## Films with (11-20) faces: density of states near the Fermi level, mean nearest-neighbour distance and surface energy

This file covers 11 films with (11-20) faces. Their density of states near the Fermi level, mean nearest-neighbour distance and surface energy are results of calculations with PBEsol in VASP, not measured values.

\begin{tabular}{lrrrrr}
\hline
crystal & crystal structure & film & DOS within 0.2 eV of the Fermi level (states/eV per atom) & mean nearest-neighbour distance (Å) & surface energy (J/m²) \\
\hline
Ti(11-20) & hcp & 4.3 Å & 1.86 & 2.71 & 2.059 \\
ZrTi2(11-20) & P-6m2 & 4.7 Å & 1.71 & 2.71 & 1.834 \\
BaLu2Zr(11-20) & P-6m2 & 6.9 Å & 1.44 & 3.20 & 0.739 \\
SrZrPI(11-20) & R3m & 4.0 Å & 1.04 & 2.71 & 0.748 \\
SrHfBiSb(11-20) & R3m & 6.4 Å & 0.94 & 2.97 & 0.859 \\
TaWN2(11-20) & P-6m2 & 4.3 Å & 0.91 & 2.09 & 2.813 \\
Nb2C(11-20) & CdI2 type & 7.8 Å & 0.62 & 2.11 & 3.260 \\
Sr2AgPtAs2(11-20) & P-6m2 & 8.7 Å & 0.59 & 2.65 & 0.952 \\
CuSn(11-20) & NiAs type & 4.1 Å & 0.54 & 2.56 & 0.956 \\
Ta2CN(11-20) & P3m1 & 8.1 Å & 0.46 & 2.00 & 1.825 \\
TaSiC2(11-20) & R3m & 4.8 Å & 0.28 & 1.89 & 2.123 \\
\hline
\end{tabular}

The density of states near the Fermi level and the mean nearest-neighbour distance broadly increase together: where the density of states near the Fermi level is higher, the mean nearest-neighbour distance is usually larger. One case that departs from this is Ti(11-20), whose density of states near the Fermi level of 1.86 states/eV per atom exceeds the 1.44 states/eV per atom of BaLu2Zr(11-20), while its mean nearest-neighbour distance of 2.71 Å is smaller than the 3.20 Å of BaLu2Zr(11-20). The density of states near the Fermi level ranges from 0.28 states/eV per atom for TaSiC2(11-20) to 1.86 states/eV per atom for Ti(11-20).